### Results for crystals that contain vanadium: densities of states near the Fermi level

The following table covers 6 crystals that contain vanadium. It shows their calculated densities of states near the Fermi level, obtained with rSCAN in VASP 6.6.1. The atomic positions and cell shapes had already been relaxed with PBEsol. The present calculations start from those structures. One column needs no calculation at all. The mean atomic mass comes straight from the chemical formula.

```
crystal,structure,mean atomic mass (u),DOS within 0.2 eV of the Fermi level (states/eV per atom)
Nb4VN5,P-6m2,49.3,0.11
V2GaAgO6,P4/mmm,37.5,0.31
ZrNbVN3,Imm2,46.2,0.40
VWN2,P3m1,65.7,0.57
V2InC,P6_3/mmc,57.2,0.61
HfV2,cubic Laves,93.5,2.16
```

HfV2 has the highest density of states near the Fermi level in the table, 2.16 states/eV per atom. At the other end, Nb4VN5 has the lowest density of states near the Fermi level, 0.11 states/eV per atom. Sorting the rows by density of states near the Fermi level reveals a pattern. Crystals whose density of states near the Fermi level is higher tend to have a mean atomic mass that is higher, though not in every case. Not every pair fits. Compare V2GaAgO6 (density of states near the Fermi level 0.31 states/eV per atom, mean atomic mass 37.5 u) with Nb4VN5 (density of states near the Fermi level 0.11 states/eV per atom, mean atomic mass 49.3 u). The density of states near the Fermi level is higher for V2GaAgO6, and yet the mean atomic mass is lower. Averaged over the 3 crystals that contain nitrogen, the density of states near the Fermi level is 0.36 states/eV per atom. Averaged over all other crystals, it is 1.03 states/eV per atom.